Using MACE 0.3.16 with MACE-MPA-0+D3(BJ), we computed the mean nearest-neighbour distance and formation energy of 9 crystals that contain chlorine. The table gives the values.

| crystal | structure | mean nearest-neighbour distance (Å) | formation energy (eV/atom) |
|---|---|---|---|
| Cs2Pb2Br3Cl3 | Fmmm | 3.1214 | -1.6391 |
| PrBiTe2Cl2 | P4mm | 2.9519 | -1.3519 |
| BiSeCl | Pnma | 2.8511 | -0.8107 |
| Ba2Cl2O | Cmmm | 2.8443 | -2.6735 |
| Rb2ZnNiCl6 | P-3m1 | 2.6334 | -1.5364 |
| Mg2BrCl3 | P-1 | 2.5303 | -2.0190 |
| HfCdCl6 | R3 | 2.4842 | -1.7829 |
| ZrTiCl8 | P-1 | 2.3282 | -1.8843 |
| Zn2GeP2Cl2 | C2 | 2.3052 | -0.3258 |

Sorting the crystals by mean nearest-neighbour distance did not bring the formation energy into any clear order.